Calculated change in volume per atom, distance to the site's neighbours and density of states near the Fermi level for point defects in crystals that contain tantalum

The values in the following table are the change in volume per atom, distance to the site's neighbours and density of states near the Fermi level of 8 point defects in crystals that contain tantalum. I obtained them from PBE calculations carried out in Quantum ESPRESSO.

| crystal | crystal structure | defect | change in volume (%) | mean distance to neighbours (Å) | DOS within 0.4 eV of the Fermi level (states/eV per atom) |
|---|---|---|---|---|---|
| Ta3CN2 | Amm2 | 16.7% Bi | 5.694 | 2.4727 | 0.4 |
| TaNbCN | Pmm2 | Pb-doped, cell of 32 atoms | 2.889 | 2.5298 | 0.4 |
| Ti3Ta3Al2C4 | P3m1 | 16.7% Hf | 1.648 | 2.2945 | 0.3 |
| TaNbP2 | Pmm2 | 12.5% Hf | 0.812 | 2.5814 | 0.3 |
| TaMoN | P4/nmm | O-doped, cell of 24 atoms | 0.288 | 2.2725 | 0.3 |
| Ta2NbMo4 | Fmm2 | 25% W | 0.203 | 2.9684 | 0.7 |
| Ta | bcc | 3.12% Mn | -1.152 | 2.7666 | 1.2 |
| TaCo2Ag | P4/mmm | 25% V | -1.762 | 2.6474 | 0.6 |

I see a general tendency for the distance to the site's neighbours to be larger in crystals whose density of states near the Fermi level is higher. Ta3CN2 with 16.7% Bi has a higher density of states near the Fermi level than TaNbP2 with 12.5% Hf (0.4 states/eV per atom against 0.3 states/eV per atom), yet its distance to the site's neighbours is smaller: 2.4727 Å against 2.5814 Å.